Density of states near the Fermi level and defect formation energy for point defects in crystals that contain copper

Calculated density of states near the Fermi level and defect formation energy for 9 point defects in crystals that contain copper are given in the table. The calculations used LDA as implemented in VASP.

<table>
<tr><th>crystal</th><th>crystal structure</th><th>defect</th><th>DOS within 0.4 eV of the Fermi level (states/eV per atom)</th><th>defect formation energy (eV)</th></tr>
<tr><td>Cu3Ag3Sn2</td><td>Pmm2</td><td>Ag vacancy (site 2 of 2), −0.75% biaxial strain in the (100) plane, cell of 31 atoms</td><td>0.27</td><td>0.13</td></tr>
<tr><td>Cu7Pd</td><td>Pmmm</td><td>Cu-on-Pd antisite, cell of 32 atoms</td><td>0.29</td><td>0.20</td></tr>
<tr><td>Cu3Au3Sn2</td><td>Amm2</td><td>Au-on-Cu antisite (11-fold site), cell of 32 atoms</td><td>0.29</td><td>-0.08</td></tr>
<tr><td>CuGeAs</td><td>half-Heusler</td><td>Cu vacancy, cell of 23 atoms</td><td>0.31</td><td>0.31</td></tr>
<tr><td>CuSn</td><td>NiAs type</td><td>Cu vacancy, cell of 31 atoms</td><td>0.32</td><td>0.56</td></tr>
<tr><td>Mg2Cu3Ag</td><td>R-3m</td><td>Cu-on-Ag antisite, cell of 24 atoms</td><td>0.37</td><td>-0.07</td></tr>
<tr><td>YCu4Pt</td><td>F-43m</td><td>Y vacancy, cell of 23 atoms</td><td>0.42</td><td>4.36</td></tr>
<tr><td>Cr2CuSe4</td><td>spinel</td><td>Cu vacancy, cell of 27 atoms</td><td>0.43</td><td>0.57</td></tr>
<tr><td>Al2Cu3Ru3</td><td>R-3m</td><td>Ru-on-Al antisite, cell of 32 atoms</td><td>0.74</td><td>1.58</td></tr>
</table>

- The highest density of states near the Fermi level in the table belongs to the Ru-on-Al antisite in Al2Cu3Ru3 (0.74 states/eV per atom), and the lowest to the Ag vacancy in Cu3Ag3Sn2 (0.27 states/eV per atom).
- On the whole, the density of states near the Fermi level follows the defect formation energy: where the defect formation energy is higher, the density of states near the Fermi level is usually higher too.
- One departure from the trend: the Cu-on-Pd antisite in Cu7Pd has a higher defect formation energy than the Cu-on-Ag antisite in Mg2Cu3Ag (0.20 eV versus -0.07 eV), while its density of states near the Fermi level is lower (0.29 states/eV per atom versus 0.37 states/eV per atom).

The defects are neutral, and their energies refer to atoms exchanged with the pure elements.